The table lists the density of states near the Fermi level and work function of 20 films with (111) faces. All values were calculated with r2SCAN in VASP 6.6.1. The crystal structures were relaxed with PBE beforehand.

```
crystal,crystal structure,film,DOS within 0.2 eV of the Fermi level (states/eV per atom),work function (eV)
K(111),bcc,12.1 Å,0.724,2.23
LiZn(111),Fd-3m,14.2 Å,0.318,2.95
Cs2TaCl6(111),Fm-3m,6.1 Å,1.060,3.17
LaBi3(111),Cu3Au type,11.6 Å,0.610,3.90
CeSn3(111),–,"8 Å, Ce at the surface",1.710,3.94
Zr3Al(111),Cu3Au type,7.6 Å,1.696,4.01
TiH2(111),fluorite,10.2 Å,0.661,4.11
YB6(111),Pm-3m,9.5 Å,0.074,4.33
NiSi2(111),fluorite,6.3 Å,0.424,4.63
LiPd3(111),Cu3Au type,9.0 Å,1.083,4.65
Ir4Ru2P3(111),–,"10 Å, Ru at the surface",0.712,4.67
Ni3Pd(111),–,"8 Å, Ni at the surface",0.976,4.68
Fe3Pd(111),Cu3Au type,6.5 Å,1.062,4.70
Cu(111),–,"8 Å, Cu at the surface",0.327,4.77
Ru(111),fcc,11.0 Å,1.246,4.93
Fe3Pt(111),–,"9 Å, Fe at the surface",1.164,4.94
CuAu(111),–,"8 Å, Au at the surface",0.267,4.98
Ir2P(111),–,"10 Å, Ir at the surface",0.306,5.00
TaIr3(111),Cu3Au type,9.1 Å,0.778,5.31
PdSe2(111),Pa-3,10.9 Å,0.679,5.62
```

For density of states near the Fermi level, CeSn3(111) stands at the top with 1.710 states/eV per atom. YB6(111) stands at the bottom with 0.074 states/eV per atom. Work function and density of states near the Fermi level vary without a clear pattern across the table. Compare Fe3Pt(111) and Ir2P(111). Their work functions, 4.94 eV and 5.00 eV, are almost equal. Their densities of states near the Fermi level, 1.164 states/eV per atom and 0.306 states/eV per atom, are clearly different.